For 10 crystals that contain silicon, we calculated the minimum direct gap and mean nearest-neighbour distance with PBEsol in Quantum ESPRESSO 7.5, and the results are collected in the table below.

| crystal | minimum direct gap (eV) | mean nearest-neighbour distance (Å) |
|---|---|---|
| HfSi3O8 (C2) | 5.21 | 1.65 |
| ZrSiO4 (P2_1/m) | 4.29 | 1.74 |
| ZrTi2Si3O12 (P1) | 4.19 | 1.68 |
| Si3Ge3N8 (Pm) | 3.34 | 1.77 |
| SiAs2O7 (P6_3/m) | 3.07 | 1.72 |
| SiSe2 (I-42d) | 2.33 | 2.29 |
| HfSiGe4N8 (R3m) | 1.91 | 1.93 |
| Hf3Si3N8 (C2) | 1.79 | 1.80 |
| Zr3Si3N8 (C2) | 1.54 | 1.80 |
| ZnSiP2 (I-42d) | 1.16 | 2.28 |

The mean nearest-neighbour distance ranges from 1.65 Å for HfSi3O8 to 2.29 Å for SiSe2. With few exceptions, the minimum direct gap is smaller where the mean nearest-neighbour distance is larger. Exceptions do occur. SiSe2 has a larger mean nearest-neighbour distance than Zr3Si3N8 (2.29 Å against 1.80 Å), yet its minimum direct gap is larger (2.33 eV against 1.54 eV).